# Calculated surface energy, mean nearest-neighbour distance and electron affinity of films with (100) faces

Listed below are 14 films with (100) faces with their surface energy, mean nearest-neighbour distance and electron affinity, as obtained from PBE calculations in GPAW.

\begin{tabular}{lrrrrr}
\hline
crystal & crystal structure & film & surface energy (J/m²) & mean nearest-neighbour distance (Å) & electron affinity (eV) \\
\hline
GaAlAs2(100) & Pmn2\_1 & 6.1 Å & 0.6 & 2.466 & 4.436 \\
TiO2(100) & C2/m & 17.6 Å & 0.7 & 1.857 & 4.713 \\
MgSiN2(100) & Pna2\_1 & 8.0 Å & 1.8 & 1.778 & 2.685 \\
ScSnSe2I(100) & I-4m2 & 6.8 Å & 0.3 & 2.703 & 4.626 \\
Cs2CdCl4(100) & I4/mmm & 10.8 Å & 0.1 & 2.871 & 2.828 \\
CuBiSeO(100) & P4/nmm & 4.0 Å & 0.3 & 2.245 & 3.485 \\
HfO2(100) & Pca2\_1 & 5.3 Å & 1.2 & 2.005 & 3.157 \\
ZnCd4Te5(100) & Imm2 & 4.6 Å & 0.2 & 2.709 & 3.431 \\
CsRbGa2S4(100) & C2 & 7.1 Å & 0.1 & 2.577 & 1.801 \\
GeSe2(100) & Fdd2 & 6.9 Å & 0.3 & 2.353 & 4.223 \\
Si3C(100) & Fmm2 & 10.2 Å & 1.1 & 1.893 & 4.415 \\
YScAlN3(100) & C2/m & 9.6 Å & 2.0 & 2.031 & 2.380 \\
AlIn2SbAs2(100) & Imm2 & 6.5 Å & 0.5 & 2.617 & 4.537 \\
Ga3SbAs2(100) & I-4m2 & 8.4 Å & 0.5 & 2.519 & 4.031 \\
\hline
\end{tabular}

Among the listed crystals, the mean nearest-neighbour distance of Cs2CdCl4(100) is largest and that of MgSiN2(100) is smallest, with 2.871 Å and 1.778 Å respectively. In general, a larger mean nearest-neighbour distance goes with a lower surface energy in this table, although the relation does not hold for every pair. An exception to this tendency is YScAlN3(100): its mean nearest-neighbour distance is larger than that of TiO2(100) (2.031 Å against 1.857 Å), yet its surface energy is higher (2.0 J/m² against 0.7 J/m²). HfO2(100) and YScAlN3(100) have nearly the same mean nearest-neighbour distance (2.005 Å and 2.031 Å), but clearly different values of the surface energy (1.2 J/m² and 2.0 J/m²).